The following table holds calculated values. It gives the lattice parameter c, volume per atom and density for 10 crystals of space group R3c. The calculations used PBE in CP2K 2026.2. The column for mean atomic mass needs no calculation. It is taken from the chemical formula.

<table>
<tr><th>crystal</th><th>mean atomic mass (u)</th><th>c (Å)</th><th>volume per atom (Å³)</th><th>density (g/cm³)</th></tr>
<tr><td>HfCdO3</td><td>68</td><td>14.4218</td><td>12.9</td><td>8.70</td></tr>
<tr><td>HfZnO3</td><td>58</td><td>14.4282</td><td>11.8</td><td>8.22</td></tr>
<tr><td>AlInO3</td><td>38</td><td>13.5075</td><td>10.6</td><td>5.95</td></tr>
<tr><td>YGaO3</td><td>41</td><td>13.7183</td><td>11.8</td><td>5.80</td></tr>
<tr><td>ZnSiO3</td><td>28</td><td>12.4977</td><td>8.7</td><td>5.39</td></tr>
<tr><td>AlInSe3</td><td>76</td><td>18.0526</td><td>23.8</td><td>5.28</td></tr>
<tr><td>AlGaSe3</td><td>67</td><td>17.6639</td><td>21.8</td><td>5.08</td></tr>
<tr><td>ScGaO3</td><td>33</td><td>13.9571</td><td>11.0</td><td>4.89</td></tr>
<tr><td>GaInS3</td><td>56</td><td>17.3624</td><td>21.0</td><td>4.44</td></tr>
<tr><td>AlInS3</td><td>48</td><td>16.9999</td><td>20.0</td><td>3.95</td></tr>
</table>

The largest volume per atom belongs to AlInSe3. The smallest volume per atom belongs to ZnSiO3. Crystals with a larger volume per atom mostly have a larger lattice parameter c as well. HfCdO3 and HfZnO3 go against this tendency. The volume per atom of HfCdO3 is larger, at 12.9 Å³ against 11.8 Å³. Yet its lattice parameter c is smaller, at 14.4218 Å against 14.4282 Å. Going down the group in AlInO3 10.6 Å³, AlInS3 20.0 Å³, AlInSe3 23.8 Å³, the volume per atom increases step by step. 6 crystals in the table contain oxygen. Their mean volume per atom is 11.1 Å³. The mean for the other crystals is 21.6 Å³.